The table below lists the elastic constant C11 and heat capacity at 300 K of 8 crystals that contain tellurium, calculated with PET-OMAD-S in UPET.

```
crystal      structure  C11 (GPa)  isobaric heat capacity at 300 K (J/(K·mol of atoms))
PbTe         rock salt     114.91                                                 26.10
K2Te      antifluorite      22.25                                                 25.10
LuTlTe2           R-3m      51.86                                                 24.99
MgTe2             Pa-3      72.98                                                 24.36
Cd2TeSe          P-4m2      69.22                                                 24.29
Zn4Te3Se         P-4m2      88.91                                                 24.21
MgTe               R3m      52.96                                                 23.52
LiAlTe2          I-42d      38.34                                                 22.94
```

The elastic constant C11 ranges from 22.25 GPa for K2Te to 114.91 GPa for PbTe. I don't see a clear connection between the elastic constant C11 and the heat capacity at 300 K in these results.